# Table of gap between filled and empty levels and maximum atomic spin moment for point defects in crystals that contain strontium

The following data cover 13 point defects in crystals that contain strontium. For each, the table gives the gap between filled and empty levels and maximum atomic spin moment, calculated with PBE in CP2K 2026.2.

| crystal | crystal structure | defect | gap between filled and empty levels (eV) | max. spin moment of an atom (μB) |
|---|---|---|---|---|
| Ba2SrTi3O9 | Cm | Fe-doped, cell of 30 atoms | 1.225 | 3.574 |
| Ba2SrZr2SnO9 | Cmmm | N-doped, cell of 30 atoms | 0.648 | 0.890 |
| Sr2HfTiO6 | I4/m | N-doped, cell of 40 atoms | 0.605 | 0.850 |
| BaSr2P2O8 | R-3m | Y-doped, cell of 26 atoms | 0.163 | 0.883 |
| SrCu2O2 | I4_1/amd | 12.5% F | 0.132 | 0.192 |
| Sr2NCl | R-3m | In-doped, cell of 28 atoms | 0.090 | 0.540 |
| SrMoO4 | I4_1/a | V-doped, cell of 24 atoms | 0.031 | 0.252 |
| Sr3Ti2O7 | I4/mmm | 14.3% N | 0.000 | 0.856 |
| Sr2CaO3 | P-3m1 | 8.33% N, −2.4% biaxial strain in the (0001) plane | 0.000 | 0.893 |
| SrTiO3 | cubic perovskite | Sr vacancy, cell of 39 atoms | 0.000 | 0.000 |
| Ba3SrNb2O9 | P-3m1 | Ti-doped, cell of 30 atoms | 0.000 | 0.170 |
| Sr2ZrTiO6 | I4/m | Ti-on-Sr antisite, cell of 30 atoms | 0.000 | 1.285 |
| SrHfO3 | I4/mcm | V-doped, cell of 40 atoms | 0.000 | 1.061 |

Averaged over the 4 crystals that contain barium, the gap between filled and empty levels is 0.509 eV, compared with 0.095 eV for the rest. The maximum atomic spin moment does not follow the gap between filled and empty levels in any clear way across the crystals listed.